For 11 point defects in crystals that contain selenium, the outward shift of the neighbours and gap between filled and empty levels were computed at the PBEsol level with GPAW 26.7.0. The table gives the results.

```
crystal     crystal structure                                                               defect  mean outward shift of neighbours (Å)  gap between filled and empty levels (eV)
AlHSe2                   Pnma                           Se vacancy (3-fold site), cell of 31 atoms                                 -1.72                                     2.155
Na2Li2TeSe                R3m                                         Se vacancy, cell of 23 atoms                                  0.02                                     0.586
SrSe2                  I4/mcm                                         Se vacancy, cell of 23 atoms                                 -1.16                                     0.451
SrSe                   I4/mmm  Se vacancy, +3% biaxial strain in the (001) plane, cell of 31 atoms                                  0.01                                     0.155
Zn2SeS                     Cm                           Zn vacancy (site 2 of 6), cell of 23 atoms                                 -0.17                                     0.000
NbSe2                       –                           Nb-on-Se antisite, sheet, cell of 36 atoms                                  0.01                                     0.000
MgAl2Se2S2             I4_1md                                         Al vacancy, cell of 27 atoms                                  0.10                                     0.000
Ga2TeSe                     –          Ga vacancy (next to 1 Ga and 3 Te), sheet, cell of 35 atoms                                 -0.12                                     0.000
Ga5CuSe8                P-42m                           Ga vacancy (site 2 of 2), cell of 27 atoms                                 -0.14                                     0.000
Ga2Se3                     Cc                           Ga vacancy (site 2 of 2), cell of 29 atoms                                 -0.34                                     0.000
Ge4TeSeS2                   –                           Ge-on-Te antisite, sheet, cell of 32 atoms                                 -0.18                                     0.000
```

Knowing the gap between filled and empty levels of a crystal here says little about its outward shift of the neighbours. The outward shift of the neighbours is largest for the Al vacancy in MgAl2Se2S2 at 0.10 Å and smallest for the Se vacancy in AlHSe2 at -1.72 Å.